**Calculated values of change in volume per atom and maximum gap near the Fermi level across point defects in crystals that contain sulfur**

For 18 point defects in crystals that contain sulfur, the change in volume per atom and maximum gap near the Fermi level were calculated with rev-vdW-DF2 using VASP, and the results are collected in the table below.

| crystal | crystal structure | defect | change in volume (%) | max. gap near the Fermi level (eV) |
|---|---|---|---|---|
| ZrHfS4 | C2/m | 16.7% Bi | 0.8 | 0.908 |
| GeSb2S4 | R3m | Ti-doped, cell of 28 atoms | -1.7 | 0.272 |
| Ge2SeS | Pmn2_1 | Ga-doped, cell of 32 atoms | -0.6 | 0.740 |
| ZnPbS2 | P6_3mc | Ga-doped, cell of 32 atoms | -0.2 | 0.639 |
| Sn2SeS3 | P3m1 | Cl-doped, cell of 36 atoms | 0.3 | 0.273 |
| Ge4S3O | Pm | 12.5% In | 2.9 | 0.866 |
| BiSI | Pnma | Pb-doped, cell of 24 atoms | -0.3 | 1.590 |
| BiSBr | Pnma | Cl-doped, cell of 24 atoms | -0.7 | 1.844 |
| Ge4TeSe2S | Pm | I-doped, cell of 32 atoms | -0.1 | 0.345 |
| W4SeS7 | P3m1 | As-doped, cell of 36 atoms | -0.1 | 0.642 |
| Cu2ZnSnS4 | I-4 | 25% I | 14.6 | 0.584 |
| Sb2S3 | R-3m | Cl-doped, cell of 35 atoms | 1.7 | 0.369 |
| ZnPS3 | C2/m | Bi-doped, cell of 30 atoms | 3.5 | 0.519 |
| WS2 | P6_3/mmc | 12.5% Al | 0.9 | 0.571 |
| SnSeS | Pm | 12.5% I | 4.3 | 0.444 |
| Ga2In2Se3S | P3m1 | Mn-doped, cell of 32 atoms | -1.4 | 0.244 |
| SnS | Pnma | 6.25% In | -0.8 | 0.448 |
| W3MoSe4S4 | Pm | P-doped, cell of 24 atoms | -0.6 | 0.343 |

Of the crystals listed, Cu2ZnSnS4 with 25% I has the largest change in volume per atom (14.6 %) and Ti-doped GeSb2S4 the smallest (-1.7 %). Within this set, knowing the change in volume per atom of a crystal says little about its maximum gap near the Fermi level.